## Crystals of three elements: degree of spin polarisation near the Fermi level, density of states near the Fermi level and maximum atomic spin moment

For 8 crystals of three elements I have computed the degree of spin polarisation near the Fermi level, density of states near the Fermi level and maximum atomic spin moment with rSCAN, using GPAW. The results are collected in the table below. The column of mean atomic masses stands apart from the others: its values follow from the composition alone.

```
crystal	degree of spin polarisation (%)	mean atomic mass (u)	DOS within 0.2 eV of the Fermi level (states/eV per atom)	max. spin moment of an atom (μB)
NiReBi (half-Heusler)	13	151	0.5	2.5
NiReGe (half-Heusler)	14	106	0.5	1.9
NiMoSi (half-Heusler)	35	61	0.4	1.3
MnRh2Sn (Heusler)	51	95	0.3	3.9
NbMnRu2 (Heusler)	70	87	0.7	3.7
NiRh2Sn (Heusler)	84	96	1.2	0.9
VNiSi (half-Heusler)	96	46	1.2	0.9
TiSnH6 (Fm-3m)	99	22	0.8	1.3
```

I find that maximum atomic spin moment and density of states near the Fermi level tend to move in opposite directions: where the maximum atomic spin moment is larger, the density of states near the Fermi level is usually lower. A counterexample: NbMnRu2 (maximum atomic spin moment 3.7 μB, density of states near the Fermi level 0.7 states/eV per atom) and NiMoSi (maximum atomic spin moment 1.3 μB, density of states near the Fermi level 0.4 states/eV per atom). The maximum atomic spin moment of NbMnRu2 is larger, yet its density of states near the Fermi level is higher.